### Isotopically pure lattice thermal conductivity at 300 K, mean nearest-neighbour distance and shear modulus across a set of crystals that contain selenium

Below are the isotopically pure lattice thermal conductivity at 300 K, mean nearest-neighbour distance and shear modulus of 6 crystals that contain selenium. All values come from calculations with PET-OMat-S in UPET.

| crystal | structure | lattice thermal conductivity at 300 K, single isotopes (W/(m K)) | mean nearest-neighbour distance (Å) | shear modulus (GPa) |
|---|---|---|---|---|
| GaCuHg2Se4 | I-4 | 1.2 | 2.51 | 19.4 |
| Cd5Te4Se | R3m | 4.0 | 2.81 | 13.5 |
| Al2TeSe4 | I4/m | 4.5 | 2.49 | 20.2 |
| Li8Se3S | Pm-3m | 6.0 | 2.54 | 25.1 |
| Li8SeS3 | Pm-3m | 6.6 | 2.49 | 29.8 |
| Ga2Se2S | Imm2 | 7.6 | 2.33 | 20.3 |

At 2.81 Å, the mean nearest-neighbour distance of Cd5Te4Se is the largest in the set. That of Ga2Se2S, 2.33 Å, is the smallest. Crystals with a larger mean nearest-neighbour distance mostly have a lower isotopically pure lattice thermal conductivity at 300 K. Compare Cd5Te4Se and GaCuHg2Se4. Although the mean nearest-neighbour distance of Cd5Te4Se is larger (2.81 Å against 2.51 Å), its isotopically pure lattice thermal conductivity at 300 K (4.0 W/(m K)) is higher than the 1.2 W/(m K) of GaCuHg2Se4.